Here are 19 crystals of two elements with their density of states near the Fermi level and maximum atomic spin moment. The values come from revTPSS calculations run in VASP 6.6.1. The geometries used here were relaxed with PBEsol first. No calculation is behind the mean atomic mass. It is read off the formula.

<table>
<tr><th>crystal</th><th>structure</th><th>DOS within 0.2 eV of the Fermi level (states/eV per atom)</th><th>mean atomic mass (u)</th><th>max. spin moment of an atom (μB)</th></tr>
<tr><td>MnBi</td><td>NiAs type</td><td>0.439</td><td>132</td><td>3.537</td></tr>
<tr><td>MnSb</td><td>NiAs type</td><td>0.570</td><td>88</td><td>3.125</td></tr>
<tr><td>Mn2Sb</td><td>P4/nmm</td><td>0.822</td><td>77</td><td>3.069</td></tr>
<tr><td>Fe4N</td><td>Pm-3m</td><td>0.871</td><td>47</td><td>2.937</td></tr>
<tr><td>Mn3Ga</td><td>I4/mmm</td><td>0.745</td><td>59</td><td>2.796</td></tr>
<tr><td>Fe3Ni</td><td>C2/m</td><td>0.881</td><td>57</td><td>2.565</td></tr>
<tr><td>FeNi</td><td>P4/nmm</td><td>0.848</td><td>57</td><td>2.474</td></tr>
<tr><td>Fe2Ge</td><td>P6_3/mmc</td><td>0.882</td><td>61</td><td>2.387</td></tr>
<tr><td>MnAl</td><td>P4/mmm</td><td>0.509</td><td>41</td><td>2.323</td></tr>
<tr><td>MnFe</td><td>Cmme</td><td>1.300</td><td>55</td><td>2.212</td></tr>
<tr><td>Fe2Si</td><td>P6_3/mmc</td><td>0.845</td><td>47</td><td>2.132</td></tr>
<tr><td>CoAg</td><td>WC type</td><td>0.652</td><td>83</td><td>1.836</td></tr>
<tr><td>CoAg</td><td>P3m1</td><td>0.539</td><td>83</td><td>1.741</td></tr>
<tr><td>CoNi</td><td>P4/nmm</td><td>1.177</td><td>59</td><td>1.684</td></tr>
<tr><td>CoCu</td><td>NiAs type</td><td>0.723</td><td>61</td><td>1.602</td></tr>
<tr><td>CoCu</td><td>WC type</td><td>0.737</td><td>61</td><td>1.601</td></tr>
<tr><td>TiCo</td><td>CsCl type</td><td>0.732</td><td>53</td><td>0.987</td></tr>
<tr><td>Ni3Au</td><td>Pmmm</td><td>1.264</td><td>93</td><td>0.632</td></tr>
<tr><td>LaNi5</td><td>P6/mmm</td><td>0.854</td><td>72</td><td>0.368</td></tr>
</table>

I don't see any clear relation between density of states near the Fermi level and maximum atomic spin moment in this table. The maximum atomic spin moment runs from 0.368 μB for LaNi5 up to 3.537 μB for MnBi.